**Elastic constant C11, Fermi velocity and lattice parameter a across crystals with the fcc structure**

The numbers below are calculated, not measured: elastic constant C11, Fermi velocity and lattice parameter a for 7 crystals with the fcc structure, obtained with optB86b-vdW in VASP.

```json
[
  {"crystal": "Ag", "C11 (GPa)": 130, "mean Fermi velocity (×10⁵ m/s)": 14.10, "a (Å)": 4.089},
  {"crystal": "In", "C11 (GPa)": 40, "mean Fermi velocity (×10⁵ m/s)": 14.04, "a (Å)": 4.736},
  {"crystal": "Au", "C11 (GPa)": 175, "mean Fermi velocity (×10⁵ m/s)": 13.35, "a (Å)": 4.121},
  {"crystal": "Cu", "C11 (GPa)": 187, "mean Fermi velocity (×10⁵ m/s)": 11.09, "a (Å)": 3.600},
  {"crystal": "Ru", "C11 (GPa)": 494, "mean Fermi velocity (×10⁵ m/s)": 6.83, "a (Å)": 3.785},
  {"crystal": "Ti", "C11 (GPa)": 138, "mean Fermi velocity (×10⁵ m/s)": 3.51, "a (Å)": 4.072},
  {"crystal": "Ni", "C11 (GPa)": 294, "mean Fermi velocity (×10⁵ m/s)": 2.77, "a (Å)": 3.487}
]
```

Of all the entries, In has the lowest elastic constant C11 (40 GPa), while Ru has the highest (494 GPa). On the whole, lattice parameter a and elastic constant C11 move in opposite directions here. Where the lattice parameter a is larger, the elastic constant C11 is usually lower. Au and Ag go against the trend. The lattice parameter a is larger for Au (4.121 Å versus 4.089 Å), but the elastic constant C11 of Au (175 GPa) is higher than that of Ag (130 GPa).